### Films that contain carbon compared by surface energy and mean nearest-neighbour distance

Below are the surface energy and mean nearest-neighbour distance of 12 films that contain carbon. Each value was computed with PET-OMat-S in UPET.

| crystal | crystal structure | film | surface energy (J/m²) | mean nearest-neighbour distance (Å) |
|---|---|---|---|---|
| Ti5VC6(010) | C2/m | 9.0 Å | 3.27 | 2.0510 |
| TaNbC2(010) | C2/m | 6.3 Å | 2.86 | 2.1434 |
| SiC(11-20) | NiAs type | 7.1 Å | 2.64 | 1.9242 |
| TaSiC2(11-20) | P3m1 | 9.7 Å | 1.78 | 1.9187 |
| Hf4CN(010) | Cmmm | 7.6 Å | 1.75 | 2.2163 |
| TaSi2SnC2(11-20) | P3m1 | 9.3 Å | 1.53 | 2.0351 |
| Sc3RuC4(100) | Immm | 6.6 Å | 1.49 | 1.8404 |
| Zr2TaC3(001) | I4/mmm | 6.9 Å | 1.43 | 2.2339 |
| Ti5CN4(010) | Immm | 8.5 Å | 1.13 | 2.0622 |
| Si3GeC2(100) | C2 | 15.2 Å | 0.96 | 1.9779 |
| LaC2(001) | I4/mmm | 16.3 Å | 0.88 | 1.7227 |
| Si3C(11-20) | P3m1 | 8.4 Å | 0.67 | 1.9977 |

The mean nearest-neighbour distance ranges from 1.7227 Å for LaC2(001) to 2.2339 Å for Zr2TaC3(001). In this set of crystals, surface energy and mean nearest-neighbour distance appear to be unrelated.